### Crystals of space group P6_3/mmc that contain arsenic: volume per atom and maximum atomic spin moment

The table below lists the volume per atom and maximum atomic spin moment of 14 crystals of space group P6_3/mmc that contain arsenic, as calculated with PBE in VASP 6.6.1. The mean atomic mass is determined by the formula alone and does not come from the calculations. No statement on whether all of these crystals can be made follows from calculations of this kind, and some of them exist only on paper.

| crystal | volume per atom (Å³) | max. spin moment of an atom (μB) | mean atomic mass (u) |
|---|---|---|---|
| EuAgAs | 23.81 | 6.6 | 111.6 |
| LaMn3As3 | 22.15 | 3.8 | 75.5 |
| Mn3W2As4 | 17.03 | 3.1 | 92.5 |
| Mn9Mo4As | 14.64 | 2.9 | 68.1 |
| BaMn9As5 | 15.86 | 2.3 | 67.1 |
| CaFe6Ni3As5 | 14.87 | 2.0 | 61.7 |
| BaFe9As2P3 | 13.96 | 1.6 | 58.8 |
| MgVAs2 | 18.24 | 0.8 | 56.3 |
| LaCoAs | 20.61 | 0.5 | 90.9 |
| V9W4As | 15.52 | 0.0 | 90.6 |
| V9Re4As | 14.89 | 0.0 | 91.3 |
| LaNiAs | 20.67 | 0.0 | 90.8 |
| Hf9Cr3WAs | 19.26 | 0.0 | 144.4 |
| LaCo3As3 | 18.39 | 0.0 | 77.2 |

The values of the maximum atomic spin moment and of the mean atomic mass show no evident relation to each other in this table. Averaged over the 4 crystals that contain manganese, the maximum atomic spin moment is 3.0 μB, and averaged over the others, 1.1 μB.